# Mean nearest-neighbour distance and maximum atomic spin moment for crystals that contain oxygen

The table below lists the mean nearest-neighbour distance and maximum atomic spin moment of 10 crystals that contain oxygen, all calculated with PBEsol in the unnamed code.

```
crystal	structure	mean nearest-neighbour distance (Å)	max. spin moment of an atom (μB)
TiCoO3	R-3	1.902	2.4
ScCrO3	R3c	1.975	2.3
Ba2VCoO6	Pmm2	2.020	2.2
V2GeO4F2	Pnma	1.847	1.5
NbVO4	I-4m2	1.969	1.3
VNiBiO6	Cc	1.812	0.9
Ti3VO8	Immm	1.922	0.7
RuPbO3	I4/mcm	2.094	0.7
Cu5As2O10	P-1	1.785	0.5
ZrTi2NbGe4O16	I222	1.907	0.0
```

In this table, the maximum atomic spin moment and the mean nearest-neighbour distance show no clear relation. Of the crystals in the table, TiCoO3 has the largest maximum atomic spin moment, 2.4 μB, and ZrTi2NbGe4O16 the smallest, 0.0 μB.